Computed Fermi velocity, density and mean nearest-neighbour distance, crystals of space group Immm

Calculated values of Fermi velocity, density and mean nearest-neighbour distance follow for 7 crystals of space group Immm. Method: HSE06. Program: the unnamed code. Mean atomic mass is not a calculated result. It follows from the formula.

```
crystal,mean Fermi velocity (×10⁵ m/s),density (g/cm³),mean atomic mass (u),mean nearest-neighbour distance (Å)
NbCu2,5.30,8.750,73,2.62
TiMo3,6.17,9.034,84,2.68
VMo3,8.28,9.521,85,2.67
NbMo3,8.73,9.923,95,2.73
TaCu2,6.26,12.233,103,2.60
WMo3,8.25,12.620,118,2.72
VPt2,6.58,17.160,147,2.68
```

The order by density and the order by mean atomic mass are identical, without exception. VPt2 has the highest density in the table, at 17.160 g/cm³, and NbCu2 the lowest, at 8.750 g/cm³.